## Calculated mean nearest-neighbour distance and band gap of crystals of space group Cmc2_1

The table below lists the mean nearest-neighbour distance and band gap of 10 crystals of space group Cmc2_1, which I calculated with PBE in VASP 6.6.1.

```
crystal   mean nearest-neighbour distance (Å)  band gap (eV)
B3P2N                                    1.72          1.690
Li2GeO3                                  1.83          3.601
NbAlO4                                   1.84          3.146
ScAl2N3                                  1.94          2.939
TaVO4                                    1.94          0.384
LaTaN2F2                                 2.09          2.341
PdPt2S3                                  2.32          0.000
PdPt2Se3                                 2.57          0.000
PdPt2Te3                                 2.79          0.000
PdBi                                     2.90          0.000
```

As a rough rule, the larger the mean nearest-neighbour distance, the smaller the band gap, with some exceptions. Compare NbAlO4 and B3P2N. The mean nearest-neighbour distance is 1.84 Å for NbAlO4 and 1.72 Å for B3P2N, the band gap 3.146 eV and 1.690 eV. Here the crystal with the larger mean nearest-neighbour distance has the larger band gap, contrary to the trend.